Below are 6 crystals of space group Cmmm that contain iridium. For each, the density of states near the Fermi level and formation energy are given. The values come from r2SCAN calculations in GPAW.

```
crystal     DOS within 0.2 eV of the Fermi level (states/eV per atom)  formation energy (eV/atom)
IrRuO4                                                           0.44                       −1.09
Al4CoPtIr2                                                       0.21                       −0.90
Al4NiPt2Ir                                                       0.33                       −0.90
CuIr                                                             1.03                        0.19
PtIr                                                             1.14                        0.22
AgIr                                                             1.05                        0.41
```

As a rule, the formation energy is higher where the density of states near the Fermi level is higher. The rule is not strict. Compare IrRuO4 and Al4CoPtIr2. The density of states near the Fermi level of IrRuO4 is higher: 0.44 states/eV per atom against 0.21 states/eV per atom. But its formation energy is lower: −1.09 eV/atom against −0.90 eV/atom. The density of states near the Fermi level ranges from 0.21 states/eV per atom for Al4CoPtIr2 to 1.14 states/eV per atom for PtIr.